Table of elastic constant C12 and shear modulus for crystals that contain hydrogen

This table holds calculated elastic constant C12 and shear modulus for 14 crystals that contain hydrogen, obtained with PBE in GPAW.

```
crystal                    C12 (GPa)  shear modulus (GPa)
CaReH9 (P6_3/mmc)               23.0                   13
YHF2 (P4/mmm)                   12.6                   25
LaH2 (fluorite)                 48.8                   34
LiScCoH5 (P4/nmm)               40.7                   37
Sr2AsH (P4/mmm)                 27.9                   25
RbH (rock salt)                  5.0                    9
YH3 (ReO3 type)                  3.9                   15
GaH3 (Fd-3m)                    16.7                   29
NaH (rock salt)                 13.1                   19
NaZnH3 (cubic perovskite)       37.6                   27
Cs2HI (P4/mbm)                   4.2                    4
AlH3 (Fd-3m)                    16.5                   32
Zr3TiH8 (I4/mmm)               141.4                   22
CrH2 (fluorite)                104.3                  101
```

As a tendency, crystals with a higher elastic constant C12 also showed a higher shear modulus. A counterexample was Zr3TiH8 compared with AlH3. Its elastic constant C12 of 141.4 GPa exceeded the 16.5 GPa of AlH3, but its shear modulus of 22 GPa was lower than the 32 GPa of AlH3.

The tendency also failed for CaReH9 and YHF2. Here CaReH9 was the crystal with the higher elastic constant C12, 23.0 GPa compared with 12.6 GPa, and still its shear modulus was lower than that of YHF2: 13 GPa against 25 GPa. Zr3TiH8 had the highest elastic constant C12, 141.4 GPa, and YH3 the lowest, 3.9 GPa.